Calculations with PBE in VASP 6.6.1 supplied the distance to the site's neighbours, substitution energy and change in volume per atom for the 10 vanadium-doped crystals listed here.

```
crystal   crystal structure                                                               defect  mean distance to neighbours (Å)  substitution energy (eV)  change in volume (%)
HfTiO4             P2_12_12                                            V-doped, cell of 24 atoms                           1.9779                     2.322                -0.038
TiNbCo4               F-43m                                            V-doped, cell of 24 atoms                           2.7626                     0.467                -1.222
TiCrAlC              P6_3mc                                            V-doped, cell of 32 atoms                           2.0255                     0.383                -0.840
TaNb3N4               P-6m2                                            V-doped, cell of 32 atoms                           2.1928                     0.328                -1.159
WGeO5                  Pmma                                            V-doped, cell of 28 atoms                           2.1259                     0.297                 0.552
MoSi2                  Fmmm  V-doped, +0.75% biaxial strain in the (110) plane, cell of 27 atoms                           2.6074                     0.266                -0.318
TaNb3                 Fm-3m                                            V-doped, cell of 32 atoms                           2.8119                     0.224                -0.764
Nb                      bcc                                            V-doped, cell of 32 atoms                           2.8176                     0.204                -0.733
Ta2NbAl9               Fmmm                                            V-doped, cell of 36 atoms                           2.7996                     0.185                -0.751
Mo                      bcc                                            V-doped, cell of 32 atoms                           2.7215                    -0.465                -0.473
```

Where the substitution energy is higher, the distance to the site's neighbours is generally smaller. One departure from the rule concerns V-doped TiNbCo4 and V-doped WGeO5. Although V-doped TiNbCo4 has the higher substitution energy (0.467 eV, compared with 0.297 eV), its distance to the site's neighbours of 2.7626 Å is larger than the 2.1259 Å of V-doped WGeO5. The defects considered here are neutral, and their energies refer to atoms exchanged with the pure elements.